### Table of maximum shift of a host atom and defect formation energy: point defects in crystals that contain phosphorus

The table gives maximum shift of a host atom and defect formation energy for 17 point defects in crystals that contain phosphorus, calculated with PET-MAD-S 1.6 in UPET 0.3.1.

```
crystal    crystal structure                                                                       defect  max. shift of a host atom (Å)  defect formation energy (eV)
Al3Ga3P5N                 Cm                    Al-on-Ga antisite (next to 2 N and 2 P), cell of 36 atoms                           0.09                        -0.913
Zr2Ge2PCl               P4mm                                           Cl-on-P antisite, cell of 24 atoms                           0.10                        -0.851
Nb4PC2S                P-6m2  S-on-P antisite, +2.4% biaxial strain in the (0001) plane, cell of 32 atoms                           0.03                        -0.309
Al3PN2                  P3m1                                            Li interstitial, cell of 25 atoms                           0.09                         0.331
SnP3                    R-3m                                           Sn-on-P antisite, cell of 32 atoms                           0.18                         0.540
AlB2As2P                P3m1                             B-on-Al antisite (site 2 of 2), cell of 48 atoms                           0.24                         0.622
ScRuP                  P-62m                                           P-on-Ru antisite, cell of 27 atoms                           0.32                         1.127
MoP                  WC type                                           P-on-Mo antisite, cell of 36 atoms                           0.06                         1.747
In7As2P5                Imm2                            As-on-In antisite (site 4 of 4), cell of 28 atoms                           0.08                         2.158
Ga2PN                    R3m                                             N interstitial, cell of 29 atoms                           0.65                         2.299
Al4AsP3                   Cm                            As-on-Al antisite (site 1 of 4), cell of 48 atoms                           0.10                         2.695
B2PN                     R3m                                                  N vacancy, cell of 27 atoms                           1.72                         2.829
SrPd2AsP                I4mm                                            Sr interstitial, cell of 26 atoms                           2.54                         3.010
Al5GaP6                   Pm                                             P interstitial, cell of 25 atoms                           0.97                         3.677
In6As5P                   Cm                                   In vacancy (site 5 of 6), cell of 35 atoms                           0.31                         3.947
Ta2AsP                  Imm2                                            Ta interstitial, cell of 37 atoms                           0.44                         6.757
NbP                   I4_1md                                            Nb interstitial, cell of 37 atoms                           0.43                         8.287
```

The maximum shift of a host atom and the defect formation energy broadly rise together in this table. One exception: the Cl-on-P antisite in Zr2Ge2PCl has a larger maximum shift of a host atom than the P-on-Mo antisite in MoP, 0.10 Å against 0.06 Å, but a lower defect formation energy, -0.851 eV against 1.747 eV. Likewise for the Sn-on-P antisite in SnP3 and the As-on-In antisite in In7As2P5. The maximum shift of a host atom of the Sn-on-P antisite in SnP3 is larger (0.18 Å against 0.08 Å), but its defect formation energy is lower (0.540 eV against 2.158 eV). The defects are neutral. Their energies are for atoms exchanged with the pure elements.